Crystals that contain tantalum and their formation energy, Debye temperature, phonon-limited resistivity at 300 K and electron–phonon coupling constant

Below are 14 crystals that contain tantalum. Their formation energy, Debye temperature, phonon-limited resistivity at 300 K and electron–phonon coupling constant were calculated with PBEsol. The program was the unnamed code.

```
crystal            formation energy (eV/atom)  elastic Debye temperature (K)  resistivity from phonons at 300 K (μΩ cm)  electron–phonon coupling λ
Ta7Ir (Pm-3)                            -0.22                            299                                       58.8                         0.7
TaW7 (Pm-3)                              0.10                            339                                       21.8                         0.3
TaW3 (Cmmm)                             -0.06                            348                                        4.6                         0.2
HfTa3Si2 (Fmm2)                         -0.64                            408                                       31.9                         0.4
TaWMo2As4 (Pmm2)                        -0.27                            420                                       25.4                         0.3
Ta2GaC (R3m)                            -0.59                            427                                       16.0                         0.4
TaCo2Ru (P4/mmm)                        -0.23                            468                                       16.3                         0.4
TaAl5CuW (P4/mmm)                       -0.15                            468                                       67.3                         0.4
Ta2Si3Ge (P4mm)                         -0.44                            509                                       10.4                         0.3
ZrHf2TaN4 (I-4m2)                       -1.68                            532                                       23.0                         1.3
TaWMoN3 (P3m1)                          -0.69                            565                                       52.6                         1.5
TaNbN2 (P-6)                            -1.33                            606                                       16.3                         0.1
ZrTa3C4 (Pmmm)                          -0.76                            618                                       18.6                         0.7
TaNbVN3 (P-6)                           -1.24                            642                                       22.3                         0.2
```

The formation energy and the Debye temperature tend to move in opposite directions. There may be exceptions. Not every pair follows the trend. For TaCo2Ru, the formation energy is -0.23 eV/atom and the Debye temperature is 468 K. For HfTa3Si2, they are -0.64 eV/atom and 408 K. So TaCo2Ru has the higher formation energy but the higher Debye temperature. Compare ZrTa3C4 with ZrHf2TaN4. The formation energy is -0.76 eV/atom for ZrTa3C4 and -1.68 eV/atom for ZrHf2TaN4. ZrTa3C4 thus has the higher formation energy. Its Debye temperature is nevertheless higher, with 618 K versus 532 K. This is another exception. Group the crystals by whether they contain nitrogen. There are 4 that do, with a mean Debye temperature of 586 K. The others have a mean Debye temperature of 430 K. TaNbVN3 has the highest Debye temperature, with 642 K. Ta7Ir has the lowest, with 299 K.